# Computed density, formation energy and lattice parameter a of crystals with the zinc-blende structure

This table collects calculated density, formation energy and lattice parameter a for 17 crystals with the zinc-blende structure. The method throughout is PBE, and the program is VASP.

```
crystal	density (g/cm³)	formation energy (eV/atom)	a (Å)
TcN	7.80	0.054	4.57
MoN	7.27	-0.094	4.65
InN	6.64	0.101	5.05
SnC	6.59	0.753	5.09
NbN	6.58	-0.756	4.76
InSb	5.38	-0.123	6.63
GaAs	5.05	-0.349	5.75
SnSb	4.84	0.180	6.91
GeSb	4.80	0.285	6.46
NbP	4.74	-0.079	5.58
TiTe	4.49	-0.152	6.38
AgCl	4.29	-0.470	6.05
NiSi	4.22	0.233	5.15
GeS	3.07	0.045	6.10
NaSb	2.82	0.604	6.99
NaCl	1.60	-1.765	6.24
CaSi	1.44	0.795	6.81
```

As a rule, crystals with a higher density have a smaller lattice parameter a, though the tendency is not strict. InSb and NiSi show an exception. The density is higher for InSb (5.38 g/cm³, against 4.22 g/cm³ for NiSi), yet the lattice parameter a of InSb is larger: 6.63 Å against 5.15 Å. A mean lattice parameter a of 4.76 Å is found for the 4 crystals that contain nitrogen, against 6.16 Å for all other crystals in the table. The lattice parameter a ranges from 4.57 Å for TcN to 6.99 Å for NaSb.

As a rule, PBE overestimates volumes slightly compared with measurement, so the densities come out slightly low.